Data on crystals of space group P3m1: phonon-limited electron mobility at 300 K, band gap and volume per atom

For 13 crystals of space group P3m1, the phonon-limited electron mobility at 300 K, band gap and volume per atom were calculated with r2SCAN using VASP, and the results are given below. Mobilities combine HSE06 bands (VASP) with GGA electron–phonon couplings (Quantum ESPRESSO). Mean atomic masses come from the formulas, not from the calculations.

```
crystal    mean atomic mass (u)  electron mobility at 300 K (cm²/(V s))  band gap (eV)  volume per atom (Å³)
Sc2AlGaN4                 30.33                                   489.7            3.1                12.668
ScAl3N4                   22.74                                    42.9            3.4                11.366
Y2AlGaN4                  41.32                                   382.3            1.8                14.446
ZnBeTe2                   82.40                                   102.8            2.1                25.608
Y2AlInN4                  46.96                                   472.6            1.5                15.619
AlIn2As3                  80.23                                  6565.7            0.7                26.514
AlGeP                     43.53                                   326.3            1.0                21.331
AlGaTlP3                  65.67                                  2148.9            0.9                22.518
AlB2SbP2                  38.72                                   236.7            0.6                16.809
HfZnN2                    67.97                                    27.1            2.7                11.994
MgZn2SeS2                 49.69                                   382.6            2.3                21.597
YAgTe2                   112.99                                    26.7            1.4                31.856
GaB2SbP2                  45.84                                   299.3            0.4                16.662
```

Here the band gap shows no consistent relation to the phonon-limited electron mobility at 300 K. The phonon-limited electron mobility at 300 K hardly differs between HfZnN2 (27.1 cm²/(V s)) and YAgTe2 (26.7 cm²/(V s)), while the band gap does: 2.7 eV against 1.4 eV. At 6565.7 cm²/(V s), the phonon-limited electron mobility at 300 K of AlIn2As3 is the highest in the table. The lowest is that of YAgTe2, at 26.7 cm²/(V s).